Results for crystals of space group P-4m2: mean nearest-neighbour distances

The table below lists the mean nearest-neighbour distances of 9 crystals of space group P-4m2, calculated with PET-OMat-S in UPET 0.3.1. The mean atomic mass was not a result of the calculations. It follows from the formula.

| crystal | mean atomic mass (u) | mean nearest-neighbour distance (Å) |
|---|---|---|
| HfTi2VO8 | 37.8 | 1.9777 |
| Zr2HfTiO8 | 44.7 | 2.0296 |
| Hf3VO8 | 59.5 | 2.0356 |
| VCo2MoSi2 | 53.5 | 2.3710 |
| Mg2TeS | 52.1 | 2.5816 |
| Fe2Co3Pt3 | 109.2 | 2.5817 |
| AlGa7Sb8 | 93.1 | 2.6919 |
| Al3Ga3Cu2 | 52.2 | 2.7633 |
| La2AgAuSb4 | 133.7 | 3.0555 |

On the whole, the mean atomic mass tended to be higher where the mean nearest-neighbour distance was larger. The trend did not hold for Mg2TeS and Hf3VO8: Mg2TeS had the larger mean nearest-neighbour distance (2.5816 Å, against 2.0356 Å for Hf3VO8), but its mean atomic mass, 52.1 u, was lower than that of Hf3VO8, 59.5 u. Although their mean nearest-neighbour distances were close, 2.5816 Å for Mg2TeS and 2.5817 Å for Fe2Co3Pt3, the mean atomic mass differed clearly: 52.1 u against 109.2 u.